## A look at volume per atom, Young's modulus and density in crystals of 5 elements

None of the values below were measured. The volume per atom, Young's modulus and density of these 7 crystals of 5 elements were calculated with PET-MAD-S 1.6 in UPET 0.3.1.

| crystal | volume per atom (Å³) | Young's modulus (GPa) | density (g/cm³) |
|---|---|---|---|
| Al5Ga2InSb2As6 (Pm) | 25.1 | 87.2 | 4.482 |
| AlGaInAs2P (Pm) | 23.8 | 92.5 | 4.566 |
| Ga2In2SbAs2P (Pm) | 26.2 | 79.3 | 5.313 |
| Al3GaBi2SbP (Cm) | 28.1 | 76.3 | 5.326 |
| Cu2HgSiSe2S2 (Fmm2) | 20.9 | 69.1 | 5.747 |
| Na3Sc3Ag6As4P2 (P321) | 19.3 | 80.4 | 5.795 |
| CuAgHgSnSe4 (I-4) | 26.4 | 44.0 | 6.340 |

Where the density is higher, the Young's modulus is mostly lower. The tendency has exceptions, among them Na3Sc3Ag6As4P2 and Al3GaBi2SbP. Although the density of Na3Sc3Ag6As4P2 is higher, at 5.795 g/cm³ against 5.326 g/cm³, its Young's modulus is higher: 80.4 GPa against 76.3 GPa. Looking at Young's modulus alone, AlGaInAs2P leads with 92.5 GPa, and CuAgHgSnSe4 trails with 44.0 GPa. Among the 4 crystals that contain arsenic, the mean Young's modulus is 84.8 GPa. For all the others it is 63.1 GPa.